Point defects in crystals that contain silicon, density of states near the Fermi level and distance to the site's neighbours

Calculated values of the density of states near the Fermi level and distance to the site's neighbours follow for 13 point defects in crystals that contain silicon. The method is LDA, and the program is VASP.

```
crystal   crystal structure                      defect  DOS within 0.4 eV of the Fermi level (states/eV per atom)  mean distance to neighbours (Å)
Mo3Si5C8               P3m1                     4.17% N                                                      0.398                            1.916
NbNiSi         half-Heusler                      25% Co                                                      0.668                            2.399
Fe3Si                 Fm-3m  Ge-doped, cell of 32 atoms                                                      0.985                            2.403
MoSiC2                 P3m1  As-doped, cell of 32 atoms                                                      0.387                            2.413
Fe11Si5               Pm-3m                      20% Sb                                                      0.925                            2.493
CoNiSi4                R-3m  Ga-doped, cell of 24 atoms                                                      0.218                            2.527
Co2NiSi6              P-3m1                    4.17% Ge                                                      0.230                            2.534
CoSi              CsCl type                    12.5% In                                                      0.750                            2.597
MoSiGe               Pmn2_1                     12.5% W                                                      0.126                            2.617
PtSi                   Pnma                    6.25% Zn                                                      0.259                            2.642
LaSi                   Pnma                      25% In                                                      0.864                            2.666
SiSn                   P3m1  Bi-doped, cell of 24 atoms                                                      0.246                            2.750
TiSi                   Cmmm                    12.5% Zr                                                      0.577                            2.781
```

For these crystals, the distance to the site's neighbours gives no clear indication of the density of states near the Fermi level. In the table, Ge-doped Fe3Si has the highest density of states near the Fermi level, at 0.985 states/eV per atom, and MoSiGe with 12.5% W has the lowest density of states near the Fermi level, at 0.126 states/eV per atom.